We ran PBE+SOC in Elk on 9 crystals of two elements. What came out is the Fermi velocity and density of states near the Fermi level you see in the table. Before these runs, the structures had already been relaxed, using PBEsol. The mean atomic mass is here for reference. It's fixed by the formula, not computed.

```
crystal,mean Fermi velocity (×10⁵ m/s),mean atomic mass (u),DOS within 0.2 eV of the Fermi level (states/eV per atom)
YMg (CsCl type),3.010,56.6,1.254
PtRu3 (Pmm2),3.727,124.6,1.079
LaAg (CsCl type),4.618,123.4,1.067
MnNi (CsCl type),2.942,56.8,0.739
Li3Cd (Fm-3m),7.657,33.3,0.457
MgIn3 (Cu3Au type),12.842,92.2,0.388
Li3Ag (Fm-3m),7.497,32.2,0.368
Li3Au (Fm-3m),7.159,54.4,0.312
MgAg (CsCl type),12.671,66.1,0.277
```

Put the Fermi velocity next to the density of states near the Fermi level. Mostly, when one goes up, the other goes down. The trend isn't perfect. Compare PtRu3 with MnNi. Fermi velocity: 3.727 ×10⁵ m/s and 2.942 ×10⁵ m/s. Density of states near the Fermi level: 1.079 states/eV per atom and 0.739 states/eV per atom. So PtRu3 has the higher Fermi velocity, but its density of states near the Fermi level is higher. Which crystal has the highest Fermi velocity? That's MgIn3, at 12.842 ×10⁵ m/s. The lowest belongs to MnNi, at 2.942 ×10⁵ m/s.